For 16 crystals that contain manganese, the table reports the net spin moment per atom and formation energy, computed at the PBE level in VASP. Mean atomic masses are derived from the formulas and do not depend on the calculations.

| crystal | net moment per atom (μB) | formation energy (eV/atom) | mean atomic mass (u) |
|---|---|---|---|
| Mn2CoO3 (P-3m1) | 0.0 | −1.084 | 36 |
| Y4Ti2MnCuO12 (P-1) | 0.2 | −2.948 | 38 |
| MnFeB (Fmmm) | 0.9 | −0.330 | 41 |
| MnInF4 (P-43m) | 0.7 | −2.092 | 41 |
| MnZn2CdO4 (Pm) | 0.6 | −1.286 | 45 |
| ScMn6P4 (P-6m2) | 0.7 | −0.733 | 45 |
| Mn3Ga (P6_3/mmc) | 1.0 | 0.013 | 59 |
| TiMnPb2O6 (P4/mmm) | 0.3 | −1.850 | 61 |
| Mn6GaSn (P-6m2) | 1.3 | 0.088 | 65 |
| Zr2MnAs2 (P6_3/mmc) | 0.2 | −0.776 | 77 |
| Mn2Rh2SbAs3 (Pm) | 0.0 | −0.309 | 83 |
| Mn2AlBi (Pmn2_1) | 1.4 | 0.189 | 86 |
| MnPtGe (P6_3/mmc) | 1.2 | −0.291 | 108 |
| Mn2Ni3Pt3 (P6_3/mmc) | 1.2 | −0.215 | 109 |
| Mn2Fe2Pt11Ge5 (R-3m) | 0.7 | −0.183 | 137 |
| Hf5Mn2Bi (I4/mcm) | 0.1 | −0.080 | 151 |

Across the table, the mean atomic mass mostly rises with the formation energy, though not in every case. MnFeB and TiMnPb2O6 run against the tendency: with a formation energy of −0.330 eV/atom against −1.850 eV/atom, MnFeB has the higher formation energy, whereas its mean atomic mass, 41 u against 61 u, is lower. Separating the 4 crystals that contain oxygen from the others gives mean values of the formation energy of −1.792 eV/atom and −0.393 eV/atom, respectively.